**Calculation of formation energy and lattice parameter c for crystals of space group C2 that contain fluorine**

This table contains 6 crystals of space group C2 that contain fluorine. Their formation energy and lattice parameter c were computed in UPET with PET-MAD-S 1.6+D3(BJ).

| crystal | formation energy (eV/atom) | c (Å) |
|---|---|---|
| Ti3Br5ClF6 | -2.5930 | 5.513 |
| Al4N3F3 | -2.2196 | 5.202 |
| Sc2In2N3F3 | -2.0332 | 5.807 |
| Sc2In2P3F3 | -1.8956 | 6.780 |
| Sc2In2As3F3 | -1.8838 | 7.062 |
| Sc2In2Sb3F3 | -1.7027 | 7.372 |

Crystals with a larger lattice parameter c tend to have a higher formation energy as well. Against the trend, a larger lattice parameter c is found for Ti3Br5ClF6 than for Al4N3F3 (5.513 Å and 5.202 Å), whereas the formation energy of Ti3Br5ClF6 is lower: -2.5930 eV/atom, compared with -2.2196 eV/atom.